## Calculated band gap, mean nearest-neighbour distance and ionisation energy for films that contain gallium

For 8 films that contain gallium, the band gap, mean nearest-neighbour distance and ionisation energy were calculated with LDA using VASP, and the table gives the results.

| crystal | crystal structure | film | band gap (eV) | mean nearest-neighbour distance (Å) | ionisation energy (eV) |
|---|---|---|---|---|---|
| Ga2O3(100) | C2/m | 5.9 Å | 2.35 | 1.8502 | 7.329 |
| GaCuSe2(110) | I-42d | 3.9 Å | 1.87 | 2.3199 | 5.763 |
| AlGa2P3(11-20) | P3m1 | 5.7 Å | 0.30 | 2.3200 | 5.661 |
| GaP(10-10) | wurtzite | 9.9 Å | 1.27 | 2.2937 | 5.368 |
| GaInAsP(11-20) | R3m | 8.1 Å | 1.09 | 2.4084 | 5.291 |
| Al2Ga2In2As5N(11-20) | – | 8 Å, N at the surface | 0.87 | 2.2783 | 5.271 |
| AlGa2Sb3(11-20) | P3m1 | 8.6 Å | 0.55 | 2.6223 | 4.822 |
| GaSb(110) | zinc blende | 10.7 Å | 0.38 | 2.6115 | 4.665 |

The mean nearest-neighbour distance ranges from 1.8502 Å for Ga2O3(100) to 2.6223 Å for AlGa2Sb3(11-20). As the mean nearest-neighbour distance increases, the ionisation energy mostly decreases. Compare AlGa2P3(11-20) with Al2Ga2In2As5N(11-20): the mean nearest-neighbour distance is 2.3200 Å against 2.2783 Å, while the ionisation energy is 5.661 eV against 5.271 eV, so AlGa2P3(11-20) has the higher ionisation energy despite the larger mean nearest-neighbour distance.